### Computed electron affinity, ionisation energy and minimum direct gap for sheets that contain tin

The electron affinity, ionisation energy and minimum direct gap of 16 sheets that contain tin are listed in the table below. All values were calculated with HSEsol in VASP. The geometries used here had been obtained beforehand by relaxation with PBE.

| crystal | electron affinity (eV) | ionisation energy (eV) | minimum direct gap (eV) |
|---|---|---|---|
| SnO | 2.191 | 6.1 | 4.01 |
| ZrSnS4 | 6.232 | 7.3 | 1.65 |
| TiSnF8 | 6.448 | 12.5 | 6.04 |
| SnPbF8 | 7.605 | 12.1 | 4.49 |
| Hf3SnS8 | 6.355 | 7.2 | 0.84 |
| SiSnF8 | 5.862 | 12.4 | 6.58 |
| V2Sn3O8 | 3.192 | 6.3 | 3.15 |
| GeSnSe2S2 | 5.600 | 6.5 | 1.01 |
| HfSnS4 | 6.216 | 7.3 | 1.76 |
| MgSnP2S6 | 3.666 | 6.3 | 3.14 |
| Sn2Se3S | 5.227 | 6.6 | 1.50 |
| SnS2 | 5.115 | 7.4 | 2.59 |
| Ti3SnS8 | 6.242 | 6.7 | 0.46 |
| ZrTiSn2S8 | 6.243 | 7.1 | 1.52 |
| Sn4Te3Se | 3.441 | 4.6 | 1.14 |
| GeSnF8 | 6.245 | 12.5 | 6.23 |

For Ti3SnS8 and GeSnF8, the electron affinity is almost identical (6.242 eV against 6.245 eV), whereas the ionisation energy differs clearly (6.7 eV against 12.5 eV). Crystals with a larger electron affinity tend to have a higher ionisation energy as well. An exception to this tendency is provided by Hf3SnS8 and SiSnF8: Hf3SnS8 has the larger electron affinity of the two (6.355 eV against 5.862 eV), yet its ionisation energy (7.2 eV) is lower than that of SiSnF8 (12.4 eV). The tendency is also broken by Ti3SnS8 and SnS2. The electron affinity of Ti3SnS8 (6.242 eV) is larger than that of SnS2 (5.115 eV), but the ionisation energy of Ti3SnS8 (6.7 eV) is lower than the 7.4 eV reported for SnS2. When the table is divided into the 4 crystals that contain fluorine and the others, mean ionisation energies of 12.4 eV and 6.6 eV are found, respectively.